# Band gaps of crystals that contain strontium

FLEUR MaX-R8.1 calculations at the WC level gave the band gaps of the 10 crystals that contain strontium listed here. Structure relaxation was done separately, with PBE. Mean atomic mass comes from the formula, not from the calculations.

| crystal | structure | band gap (eV) | mean atomic mass (u) |
|---|---|---|---|
| Ba3SrSb2 | Immm | 0.0 | 124 |
| BaSr | CsCl type | 0.0 | 112 |
| Sr2NdIn | Heusler | 0.0 | 109 |
| BaSrCuTeO2 | P4mm | 0.0 | 75 |
| SrS | rock salt | 2.4 | 60 |
| SrCdSi3 | I4mm | 0.0 | 57 |
| Sr2TaGaO6 | C2/m | 4.0 | 52 |
| SrZn2N2 | P-3m1 | 0.4 | 49 |
| SrTi2PbO6 | Fm-3m | 1.9 | 49 |
| Sr3CdF8 | Pm-3m | 4.7 | 44 |

Mean atomic mass and band gap mostly move in opposite directions here. One exception: SrS has a higher mean atomic mass than SrZn2N2 (60 u against 49 u), while its band gap is larger (2.4 eV against 0.4 eV). Averaged over the 3 crystals that contain barium, the band gap is 0.0 eV. The remaining crystals average 1.9 eV.